Crystals of space group C2/m: longitudinal speed of sound and Debye temperature

All values in the table are calculated results: the longitudinal speed of sound and Debye temperature of 11 crystals of space group C2/m, obtained with PET-OMat-S in UPET.

| crystal | longitudinal speed of sound (km/s) | elastic Debye temperature (K) |
|---|---|---|
| Sc5Al2N7 | 9.8 | 878.5 |
| Fe3Ni2Pd | 5.2 | 380.4 |
| Sc2Al2InN5 | 8.4 | 729.3 |
| Nb2Mo3 | 5.8 | 362.7 |
| Mn2FeCo5 | 5.6 | 439.7 |
| FeNi2Mo2 | 5.8 | 408.1 |
| Ca2I3Br | 2.6 | 143.7 |
| InCo2CuO4 | 5.9 | 463.0 |
| NiPtRu2 | 5.5 | 412.2 |
| TiNbAl6 | 7.6 | 608.8 |
| ZrHf2TiN4 | 6.5 | 544.5 |

Crystals with a higher longitudinal speed of sound mostly also have a higher Debye temperature. This does not hold for Nb2Mo3 and NiPtRu2, though: the longitudinal speed of sound of Nb2Mo3 is higher (5.8 km/s compared with 5.5 km/s), yet its Debye temperature is lower than that of NiPtRu2 (362.7 K compared with 412.2 K).

We split the table into the 3 crystals that contain aluminium and the others. The mean longitudinal speed of sound is 8.6 km/s for the first group and 5.4 km/s for the second. The longitudinal speed of sound ranges from 2.6 km/s for Ca2I3Br up to 9.8 km/s for Sc5Al2N7.